The following table holds the density and density of states near the Fermi level of 12 crystals that contain aluminium. All values come from calculations with BEEF-vdW in VASP 6.6.1.

```
crystal             density (g/cm³)  DOS within 0.2 eV of the Fermi level (states/eV per atom)
Al4CuRu (C2/m)                  5.3                                                       0.23
BaAl2SnO6 (P4/mmm)              6.0                                                       0.30
TiTaAlC (P6_3mc)                7.9                                                       0.35
TaAlMoC (P6_3mc)                9.4                                                       0.44
AlTe (rock salt)                5.0                                                       0.46
AlCuMo (Imma)                   7.4                                                       0.49
Al4CoIr2 (R-3m)                 8.9                                                       0.56
TiAlWMo (P4mm)                  9.3                                                       0.58
TiTaAlW (P4mm)                 11.0                                                       0.59
AlGaCo2 (P4/mmm)                7.5                                                       0.63
TiAlCu (Imma)                   5.2                                                       0.73
Ti3Al4 (I4/mmm)                 3.7                                                       0.80
```

Comparing the density of states near the Fermi level with the density, we see no consistent pattern. Grouping the 3 crystals that contain tantalum gives a mean density of 9.4 g/cm³. Outside this group the mean is 6.5 g/cm³. TiTaAlW has the highest density in the table (11.0 g/cm³), and Ti3Al4 has the lowest density (3.7 g/cm³).